### Table of Poisson's ratio, transverse speed of sound and mean nearest-neighbour distance for crystals of space group C2/m

This table contains 19 crystals of space group C2/m. For each, the Poisson's ratio, transverse speed of sound and mean nearest-neighbour distance were calculated with MACE-MPA-0 in MACE.

| crystal | Poisson's ratio | transverse speed of sound (km/s) | mean nearest-neighbour distance (Å) |
|---|---|---|---|
| YAl5N6 | 0.241 | 5.58 | 2.0515 |
| CoNiMo6B6 | 0.290 | 4.49 | 2.0864 |
| SiGeSn2O8 | 0.264 | 4.36 | 1.8770 |
| Si5Ge | 0.261 | 4.09 | 2.3755 |
| W3Si4Ge2 | 0.223 | 4.09 | 2.6160 |
| Ca10ZnCdO12 | 0.263 | 3.94 | 2.3615 |
| HfNbAl4C6 | 0.314 | 3.56 | 2.1608 |
| YAl2Cu3O6 | 0.312 | 3.46 | 1.9064 |
| FeNiRu2 | 0.281 | 3.28 | 2.5923 |
| Hf4SnO10 | 0.310 | 3.27 | 2.1946 |
| MgNb2O6 | 0.313 | 3.15 | 1.8999 |
| ScAlBi2O6 | 0.233 | 3.10 | 2.0072 |
| Ti2Co3PtIr2 | 0.281 | 3.05 | 2.6454 |
| Ti2Ta4N3 | 0.324 | 3.01 | 2.1299 |
| V2Cd2O7 | 0.351 | 2.46 | 1.8385 |
| Fe2Ni3Pt3 | 0.339 | 2.33 | 2.5758 |
| NiCu2Pt | 0.332 | 2.32 | 2.5640 |
| Pd4SiGe | 0.375 | 1.99 | 2.5186 |
| SrRuO3 | 0.431 | 1.67 | 2.1645 |

Within this table, knowing the mean nearest-neighbour distance of a crystal does not indicate its transverse speed of sound. Ti2Co3PtIr2 shows the largest mean nearest-neighbour distance in the table, 2.6454 Å. The smallest mean nearest-neighbour distance, 1.8385 Å, belongs to V2Cd2O7. Some of these crystals exist only on paper. Calculations like these do not show which of them can be made.